Linear thermal expansion coefficient at 300 K, elastic constant C44 and maximum zone-centre phonon frequency without LO shift of crystals of space group Pa-3

This table brings together 14 crystals of space group Pa-3 and their linear thermal expansion coefficient at 300 K, elastic constant C44 and maximum zone-centre phonon frequency without LO shift. The numbers come from PBEsol calculations run in VASP 6.6.1.

```
crystal	linear thermal expansion at 300 K (×10⁻⁶/K)	C44 (GPa)	max. phonon at Γ, no LO shift (cm⁻¹)
AuSb2	9.46	23.87	159.9
RhTe2	8.50	49.28	202.0
OsTe2	6.19	82.48	207.9
NiSe2	12.22	46.00	222.0
RuTe2	6.99	71.36	235.0
RhSe2	7.32	49.35	235.4
CuSe2	14.43	33.86	247.3
FeTe2	9.27	75.90	262.4
NiAs2	9.63	44.19	279.5
RuSe2	6.93	83.68	282.9
FeSe2	8.77	93.76	313.5
CuS2	14.18	46.01	507.2
SnO2	5.16	109.77	630.4
SiO2	4.77	215.77	806.5
```

Of all the crystals in the table, SiO2 has the highest elastic constant C44 at 215.77 GPa, while AuSb2 has the lowest elastic constant C44 at 23.87 GPa. A larger linear thermal expansion coefficient at 300 K mostly goes with a lower elastic constant C44 in this table, although the trend is not strict. Not every crystal fits, though. FeSe2 has a larger linear thermal expansion coefficient at 300 K than RuTe2 (8.77 ×10⁻⁶/K against 6.99 ×10⁻⁶/K), yet a higher elastic constant C44 (93.76 GPa against 71.36 GPa).